We calculated the band gap and effective hole mass of 9 crystals of four elements. The method was PW91, and the program was SIESTA. Structural relaxation was done separately, using PBE. The column for mean atomic mass needs no calculation. The formula of each crystal determines it.

| crystal | mean atomic mass (u) | band gap (eV) | hole mass (mₑ) |
|---|---|---|---|
| Sc5AlIn2N8 (P3m1) | 37.1 | 1.572 | 0.952 |
| AlGa2InO6 (R3) | 37.7 | 2.287 | 1.642 |
| BaZrAl2O6 (R32) | 37.9 | 3.021 | 1.099 |
| Li2TaNbO6 (R3) | 38.4 | 4.045 | 1.797 |
| MgZn2SeS2 (P3m1) | 49.7 | 1.823 | 0.503 |
| NaScHf2O6 (I-42m) | 52.1 | 3.082 | 1.234 |
| Al6Sb3As2P (Cm) | 59.0 | 0.462 | 0.204 |
| SrSnBi2O6 (R32) | 72.0 | 0.698 | 0.326 |
| Ge2SnTe2Se (Cm) | 99.7 | 0.324 | 0.279 |

The band gap generally increases with the effective hole mass. This holds for most, though not necessarily all, of the crystals. Compare Sc5AlIn2N8 with MgZn2SeS2. The effective hole mass is 0.952 mₑ for Sc5AlIn2N8 and 0.503 mₑ for MgZn2SeS2. The band gap, however, is 1.572 eV for Sc5AlIn2N8 and 1.823 eV for MgZn2SeS2, so that of Sc5AlIn2N8 is smaller. Of all crystals listed, Li2TaNbO6 has the largest effective hole mass (1.797 mₑ). Al6Sb3As2P has the smallest effective hole mass (0.204 mₑ). Averaged over the 5 crystals that contain oxygen, the effective hole mass is 1.220 mₑ. Averaged over the rest, it is 0.484 mₑ. Measured band gaps are usually larger than those obtained with PW91.